For this table I ran SIESTA with revPBE on 6 crystals that contain tantalum and took their density and volume per atom from the output.

| crystal | structure | density (g/cm³) | volume per atom (Å³) |
|---|---|---|---|
| TaWC2 | P4/mmm | 14.742 | 10.95 |
| TaC | rock salt | 14.153 | 11.32 |
| Ta4Co7Cu | C2/m | 12.740 | 13.03 |
| K2TaNbO6 | P4/mmm | 5.604 | 13.28 |
| NaLiTaNbO6 | R3 | 5.518 | 12.03 |
| TaVIn2O8 | Amm2 | 5.401 | 15.11 |

TaVIn2O8 comes out on top in volume per atom at 15.11 Å³, while TaWC2 sits at the bottom with 10.95 Å³. There is a loose tendency for crystals with a larger volume per atom to have a lower density. An exception I noticed is Ta4Co7Cu: its volume per atom of 13.03 Å³ is above the 12.03 Å³ of NaLiTaNbO6, but its density, 12.740 g/cm³, is higher than the 5.518 g/cm³ I get for NaLiTaNbO6. For Ta4Co7Cu the mean atomic mass is 100 u, against 40 u for NaLiTaNbO6. That is what makes Ta4Co7Cu denser, even with its larger volume per atom. For the 3 crystals that contain oxygen I get a mean volume per atom of 13.47 Å³, against 11.77 Å³ for all the others. Keep in mind that volumes from revPBE tend to be a little larger than measured ones, which makes the densities slightly too low. Calculations of this kind do not tell us whether all of these crystals can actually be made, and some of them exist only on paper.